### Table of calculated lattice parameter a and density: crystals of space group Imma that contain tellurium

The following table gives the lattice parameter a and density of 14 crystals of space group Imma that contain tellurium, as calculated in VASP 6.6.1 with PBEsol.

```json
[
  {"crystal": "K2Li2TeS", "a (Å)": 6.41, "density (g/cm³)": 2.75},
  {"crystal": "Mg4TeSeS2", "a (Å)": 7.70, "density (g/cm³)": 3.79},
  {"crystal": "Mg3ZnTeSe3", "a (Å)": 7.76, "density (g/cm³)": 4.89},
  {"crystal": "LiSbTe2", "a (Å)": 8.51, "density (g/cm³)": 5.83},
  {"crystal": "TiSnTe4", "a (Å)": 7.59, "density (g/cm³)": 6.32},
  {"crystal": "HfSnTe2S2", "a (Å)": 7.74, "density (g/cm³)": 6.41},
  {"crystal": "TeSe", "a (Å)": 5.87, "density (g/cm³)": 6.45},
  {"crystal": "MgSn2PbTe4", "a (Å)": 8.86, "density (g/cm³)": 6.65},
  {"crystal": "HfSnTe4", "a (Å)": 7.78, "density (g/cm³)": 7.18},
  {"crystal": "WSnTe4", "a (Å)": 7.24, "density (g/cm³)": 7.25},
  {"crystal": "MgHgTe2", "a (Å)": 8.46, "density (g/cm³)": 7.45},
  {"crystal": "CdPbTe2", "a (Å)": 8.81, "density (g/cm³)": 7.91},
  {"crystal": "CdPb3Te4", "a (Å)": 6.37, "density (g/cm³)": 8.10},
  {"crystal": "Pb2TeS", "a (Å)": 7.49, "density (g/cm³)": 8.34}
]
```

At the upper end of the lattice parameter a values is MgSn2PbTe4, with 8.86 Å. At the lower end is TeSe, with 5.87 Å. There is no clear connection between the density and the lattice parameter a of these crystals.